Here is a table of 15 crystals of space group Cmc2_1 with their minimum direct gap and density, all calculated with r2SCAN in VASP 6.6.1.

```
crystal    minimum direct gap (eV)  density (g/cm³)
B2O3                          9.61              3.1
BaCaSnO4                      3.46              5.6
Sr2Nb2O7                      3.34              5.1
AlGa2N3                       3.18              5.2
CuSi2N3                       3.09              4.3
Ti2N2O                        2.49              2.8
Zn3Te2S                       2.06              5.3
Mg2HgSe2S                     2.04              4.7
Ge3N2O3                       1.95              5.7
MgCd2Te3                      1.77              5.0
Ga3AsN2                       1.76              6.0
Cs2S3                         1.74              3.4
K2S3                          1.70              2.1
Cd3SeS2                       1.43              5.0
Ga3As2P                       1.29              4.9
```

B2O3 has the largest minimum direct gap, at 9.61 eV, while Ga3As2P has the smallest, at 1.29 eV. In this table there is no clear relation between the minimum direct gap and the density.

The 5 crystals that contain oxygen have a mean minimum direct gap of 4.17 eV, while the rest average 2.01 eV. The minimum direct gap is almost identical for MgCd2Te3 (1.77 eV) and Cs2S3 (1.74 eV), while the density is quite different: 5.0 g/cm³ against 3.4 g/cm³.